Surface energy, work function and mean nearest-neighbour distance of films with (100) faces

We report the surface energy, work function and mean nearest-neighbour distance of 11 films with (100) faces. The values were obtained from r2SCAN calculations in VASP.

```
crystal          crystal structure    film  surface energy (J/m²)  work function (eV)  mean nearest-neighbour distance (Å)
IrRuO4(100)                P-42_1m   8.9 Å                   2.13               5.971                                1.929
VO2(100)                  P4_2/mnm   4.5 Å                   0.92               5.751                                1.797
RuO2(100)                   rutile   4.5 Å                   1.78               5.521                                1.892
Sc2AlIn2N5(100)               C2/m   4.6 Å                   2.61               5.015                                2.081
MgZnCdO3(100)               P2_1/m  16.4 Å                   2.02               4.998                                2.103
GaAu(100)                     Pnma   6.1 Å                   0.87               4.467                                2.600
NbAl3(100)                  I4/mmm   7.6 Å                   2.20               4.369                                2.686
W5Mo(100)                     C2/m   9.5 Å                   4.35               4.138                                2.649
NaGa4(100)                  I4/mmm   6.3 Å                   0.73               3.913                                2.685
NbP2(100)                     C2/m   7.7 Å                   2.27               3.788                                2.380
TiSi(100)                     Pnma  12.9 Å                   2.47               2.883                                2.458
```

NbAl3(100) shows the largest mean nearest-neighbour distance, 2.686 Å. At the other end, VO2(100) has the smallest mean nearest-neighbour distance, 1.797 Å. On the whole, the work function and the mean nearest-neighbour distance move in opposite directions, with a larger work function mostly matching a smaller mean nearest-neighbour distance. The tendency does not hold for NbAl3(100) and TiSi(100). Although NbAl3(100) has a larger work function, 4.369 eV compared with 2.883 eV, its mean nearest-neighbour distance of 2.686 Å is larger than the 2.458 Å of TiSi(100).